# Computed density and mean nearest-neighbour distance of crystals of space group Pa-3

Using VASP 6.6.1 at the PBE+D3(BJ) level, we obtain the density and mean nearest-neighbour distance of 10 crystals of space group Pa-3, listed in the table. The formula fixes the mean atomic mass, so this column is not a calculated result.

\begin{tabular}{lrrr}
\hline
crystal & density (g/cm³) & mean nearest-neighbour distance (Å) & mean atomic mass (u) \\
\hline
IrTe2 & 10.992 & 2.666 & 149.1 \\
BaSb2 & 4.749 & 2.946 & 127.0 \\
InAs & 6.082 & 2.638 & 94.9 \\
RhSe2 & 7.965 & 2.496 & 87.0 \\
IrS2 & 9.233 & 2.349 & 85.4 \\
TaS2 & 7.457 & 2.468 & 81.7 \\
GaAs & 5.716 & 2.439 & 72.3 \\
SnS2 & 4.824 & 2.584 & 60.9 \\
PdS2 & 5.590 & 2.189 & 56.8 \\
RuS2 & 6.270 & 2.241 & 55.1 \\
\hline
\end{tabular}

The mean nearest-neighbour distance and the mean atomic mass tend to move together: where the mean nearest-neighbour distance is larger, the mean atomic mass is usually higher too. A case that does not fit is the comparison of SnS2 (mean nearest-neighbour distance 2.584 Å, mean atomic mass 60.9 u) with IrS2 (mean nearest-neighbour distance 2.349 Å, mean atomic mass 85.4 u), where the larger mean nearest-neighbour distance is accompanied by a lower mean atomic mass.